With PBE in SIESTA 5.4.2, the formation energy and density of states near the Fermi level were calculated for 8 crystals that contain hafnium. The table collects the results. Mean atomic masses are derived from the formulas and do not come from the calculations.

```
crystal	structure	mean atomic mass (u)	formation energy (eV/atom)	DOS within 0.2 eV of the Fermi level (states/eV per atom)
K2HfMoO6	P4/mmm	44.86	-2.464	0.1
Hf2Ti2CN3	Pmm2	63.34	-1.695	0.4
ZrHfN2	P-6m2	74.43	-1.899	0.3
HfTa2Si6	C222	78.77	-0.495	0.2
Hf3NbC2N2	Cm	85.05	-1.393	0.3
ZrHf3CN3	R3m	85.09	-1.737	0.3
Hf2MnNi	P4/mmm	117.65	-0.319	0.7
Zr3Hf4Sn	Pmm2	138.29	-0.081	0.9
```

As a tendency, mean atomic mass and formation energy rise together. Entries with a higher mean atomic mass generally show a higher formation energy. One exception is ZrHf3CN3: its mean atomic mass is higher than that of HfTa2Si6 (85.09 u against 78.77 u), yet its formation energy is lower, at -1.737 eV/atom against -0.495 eV/atom. The highest formation energy in the table belongs to Zr3Hf4Sn, at -0.081 eV/atom, and the lowest to K2HfMoO6, at -2.464 eV/atom. Of the entries, 4 contain nitrogen. Their mean formation energy is -1.681 eV/atom, while the remaining crystals average -0.840 eV/atom.

These results say nothing about whether each crystal can be made. A number of them exist only on paper.